For 8 crystals of three elements, the table gives the formation energy, Fermi velocity and density of states near the Fermi level as calculated with revPBE in the unnamed plane-wave code.

| crystal | structure | formation energy (eV/atom) | mean Fermi velocity (×10⁵ m/s) | DOS within 0.2 eV of the Fermi level (states/eV per atom) |
|---|---|---|---|---|
| CrMoC2 | P4/mmm | 0.0973 | 3.9 | 0.5 |
| NbCrMo | P3m1 | 0.0624 | 6.1 | 0.6 |
| NbAl2Ir | I-4m2 | -0.4756 | 3.2 | 0.7 |
| NbAl2Pt | I-4m2 | -0.5339 | 3.3 | 0.8 |
| NbCrC2 | P4/mmm | -0.1768 | 3.3 | 0.5 |
| TaCrC2 | P4/mmm | -0.2385 | 3.5 | 0.5 |
| NbAl2Co | I-4m2 | -0.2233 | 2.6 | 0.8 |
| NbAl2Ni | I-4m2 | -0.2747 | 2.8 | 0.9 |

A mean density of states near the Fermi level of 0.5 states/eV per atom is found for the 4 crystals that contain chromium, and one of 0.8 states/eV per atom for the others. A higher density of states near the Fermi level mostly goes with a lower Fermi velocity in this table. Compare NbCrMo with NbCrC2. The density of states near the Fermi level of NbCrMo is higher (0.6 states/eV per atom against 0.5 states/eV per atom), while its Fermi velocity is higher (6.1 ×10⁵ m/s against 3.3 ×10⁵ m/s).